Table of maximum shift of a host atom, outward shift of the neighbours and defect formation energy for germanium vacancies

The table below lists the maximum shift of a host atom, outward shift of the neighbours and defect formation energy of 10 germanium vacancies, calculated with PET-OMAD-S in UPET.

| crystal | crystal structure | defect | max. shift of a host atom (Å) | mean outward shift of neighbours (Å) | defect formation energy (eV) |
|---|---|---|---|---|---|
| Si3Ge2SnC2 | P3m1 | Ge vacancy (3-fold site), cell of 31 atoms | 0.529 | -0.516 | 1.132 |
| Ge | diamond | Ge vacancy, cell of 53 atoms | 0.441 | -0.441 | 1.944 |
| SiGe2Sn | R3m | Ge vacancy (next to 1 Si and 3 Sn), cell of 27 atoms | 0.519 | -0.436 | 1.095 |
| SiGe | Imm2 | Ge vacancy, +1.2% biaxial strain in the (110) plane, cell of 31 atoms | 0.532 | -0.398 | 3.278 |
| Si3Ge5 | P3m1 | Ge vacancy (site 4 of 5), cell of 31 atoms | 0.400 | -0.339 | 2.374 |
| W5Ge3 | P6_3/mcm | Ge vacancy, cell of 31 atoms | 0.267 | -0.110 | 1.544 |
| Ta5Ge3 | I4/mcm | Ge vacancy (9-fold site), cell of 31 atoms | 0.155 | -0.074 | 1.018 |
| PdPtSiGe | Pm | Ge vacancy (next to 4 Pd, 2 Pt and 2 Si), cell of 31 atoms | 0.085 | -0.010 | 1.177 |
| Nb3Ge | Pm-3n | Ge vacancy, cell of 31 atoms | 0.018 | 0.002 | 2.886 |
| LaRhGe3 | Fmm2 | Ge vacancy (4-fold site), +1.2% biaxial strain in the (110) plane, cell of 24 atoms | 0.143 | 0.065 | 1.717 |

The Ge vacancy in SiGe tops the table for defect formation energy with 3.278 eV, while the Ge vacancy in Ta5Ge3 comes last with 1.018 eV. There is no obvious connection between the defect formation energy and the outward shift of the neighbours of these crystals.

Defect energies are given for neutral defects, with atoms exchanged with the pure elements.